## Crystals that contain indium: calculated elastic constant C13, density, volume per atom and elastic constant C44

For 9 crystals that contain indium, the elastic constant C13, density, volume per atom and elastic constant C44 given below were calculated with PBEsol using the unnamed code.

```
crystal     structure  C13 (GPa)  density (g/cm³)  volume per atom (Å³)  C44 (GPa)
InAgHg2Te4      I-42m         38            6.977                 33.74      20.46
Ga5InSb6         P3m1         23            5.593                 29.54      22.01
AlGaInSb3        P3m1         27            5.194                 30.74      23.00
InAg5             R32         75           10.446                 17.33      24.15
AlIn4As5          R3m         33            5.281                 27.07      24.86
In4GeSb2Se      I-42m         35            5.546                 31.96      26.04
GaIn4P5           R3m         39            4.666                 24.34      30.46
In2O3           P-3m1        116            7.474                 12.34      61.74
Ga2InN3        P6_3mc         94            6.458                 12.70      66.33
```

Among these crystals, InAgHg2Te4 has the lowest elastic constant C44, 20.46 GPa, while that of Ga2InN3 is highest, 66.33 GPa. The volume per atom and the elastic constant C44 tend to move in opposite directions: a larger volume per atom usually means a lower elastic constant C44. In4GeSb2Se and Ga5InSb6 go against this tendency: In4GeSb2Se has the larger volume per atom (31.96 Å³ against 29.54 Å³), yet its elastic constant C44, 26.04 GPa, is higher than that of Ga5InSb6, 22.01 GPa.